Crystals of space group Cmmm: longitudinal speed of sound, Young's modulus and mean nearest-neighbour distance

For 8 crystals of space group Cmmm, the longitudinal speed of sound, Young's modulus and mean nearest-neighbour distance were calculated with MACE-MPA-0 using MACE, and the results are collected below.

```
crystal   longitudinal speed of sound (km/s)  Young's modulus (GPa)  mean nearest-neighbour distance (Å)
Hf3TiGe4                                 4.1                    123                                 2.65
TaVCo6                                   5.7                    250                                 2.49
MgAs2O6                                  7.4                    231                                 1.84
Co2NiCu                                  6.0                    241                                 2.47
Y4TeSeO4                                 4.3                     63                                 2.47
ZrW                                      4.6                    142                                 2.89
ErWO4                                    5.7                    199                                 2.04
TiTeO4                                   6.8                    162                                 2.03
```

The longitudinal speed of sound ranges from 4.1 km/s for Hf3TiGe4 up to 7.4 km/s for MgAs2O6. As a rule, the longitudinal speed of sound goes down as the mean nearest-neighbour distance goes up, though not in every case. It does not hold for TaVCo6 and Y4TeSeO4. Here the crystal with the larger mean nearest-neighbour distance, TaVCo6 (2.49 Å against 2.47 Å), is also the one whose longitudinal speed of sound is higher (5.7 km/s against 4.3 km/s). With a mean nearest-neighbour distance of 2.49 Å, TaVCo6 is very close to Y4TeSeO4 at 2.47 Å. In longitudinal speed of sound, however, the two are well apart, at 5.7 km/s and 4.3 km/s.